Crystals of space group R3m: volume per atom and maximum zone-centre phonon frequency without LO shift

I calculated the volume per atom and maximum zone-centre phonon frequency without LO shift of 17 crystals of space group R3m with PBEsol, using GPAW 26.7.0, and the table lists the results.

| crystal | volume per atom (Å³) | max. phonon at Γ, no LO shift (cm⁻¹) |
|---|---|---|
| SnPbTeSe | 29.5 | 123 |
| Bi3Sb | 33.3 | 129 |
| CuAuI2 | 29.7 | 151 |
| Cd2AsI | 32.6 | 207 |
| Rb2TeBr3Cl3 | 31.9 | 257 |
| Mg2BiCl | 26.3 | 258 |
| Ni2AsI | 20.5 | 277 |
| Mg2AsCl | 25.9 | 324 |
| AlTlSeS | 21.7 | 363 |
| Al2Ga2InAs5 | 24.0 | 366 |
| GaCuTeS | 22.4 | 379 |
| Si6GeSn | 22.0 | 475 |
| In2CS | 20.5 | 533 |
| ZrSiC2 | 13.1 | 761 |
| Ba2HF3 | 19.6 | 804 |
| VAlC2 | 11.7 | 814 |
| BaSrHf2O6 | 14.2 | 847 |

On the whole, the volume per atom is smaller where the maximum zone-centre phonon frequency without LO shift is higher. The volume per atom of GaCuTeS is larger than that of Ni2AsI (22.4 Å³ against 20.5 Å³), even though GaCuTeS has the higher maximum zone-centre phonon frequency without LO shift (379 cm⁻¹ against 277 cm⁻¹). I compared the 3 crystals that contain carbon with the remainder. Their mean volume per atom is 15.1 Å³, that of the others 25.3 Å³. The largest volume per atom in the table belongs to Bi3Sb (33.3 Å³), the smallest to VAlC2 (11.7 Å³).